**Table of distance to the site's neighbours, maximum gap near the Fermi level and change in volume per atom for boron-doped crystals**

This table gives the distance to the site's neighbours, maximum gap near the Fermi level and change in volume per atom for 13 boron-doped crystals. The values come from calculations with r2SCAN, done in VASP.

```
crystal,crystal structure,defect,mean distance to neighbours (Å),max. gap near the Fermi level (eV),change in volume (%)
SnC,P6_3mc,"B-doped, cell of 32 atoms",2.213,0.80,0.90
Si3Ge5Sn2,Cm,"B-doped, cell of 30 atoms",2.140,0.24,-2.84
Al4C3,R-3m,"B-doped, −1.5% biaxial strain in the (0001) plane, cell of 28 atoms",1.993,0.98,1.23
GeSiC2,P-4m2,"B-doped, cell of 32 atoms",1.966,1.40,1.48
SiC,wurtzite,"B-doped, cell of 48 atoms",1.932,2.40,1.00
SiO2,P4_2/mnm,"B-doped, cell of 24 atoms",1.920,6.11,1.36
Si3GeO8,Cmmm,"B-doped, cell of 24 atoms",1.892,4.49,0.98
GaN,zinc blende,"B-doped, cell of 32 atoms",1.655,2.29,-3.67
Ga3AlN4,P-43m,"B-doped, cell of 32 atoms",1.653,2.82,-3.12
Si3Sn3N8,Pm,"B-doped, cell of 28 atoms",1.635,1.69,-2.59
Si3N4,I-43d,"B-doped, cell of 28 atoms",1.611,4.24,-2.44
C,diamond,"B-doped, cell of 32 atoms",1.590,4.17,0.98
BeF2,P6_222,"B-doped, cell of 27 atoms",1.414,8.59,-0.23
```

The distance to the site's neighbours and the maximum gap near the Fermi level tend to move in opposite directions. Where the distance to the site's neighbours is larger, the maximum gap near the Fermi level is mostly smaller. B-doped SiO2 does not fit the pattern when set beside B-doped Si3Sn3N8. Its distance to the site's neighbours is larger (1.920 Å against 1.635 Å). Its maximum gap near the Fermi level is larger (6.11 eV against 1.69 eV). Likewise, B-doped Si3GeO8 has a larger distance to the site's neighbours than B-doped Ga3AlN4 (1.892 Å and 1.653 Å). Its maximum gap near the Fermi level does not follow. It is larger, with 4.49 eV for B-doped Si3GeO8 and 2.82 eV for B-doped Ga3AlN4.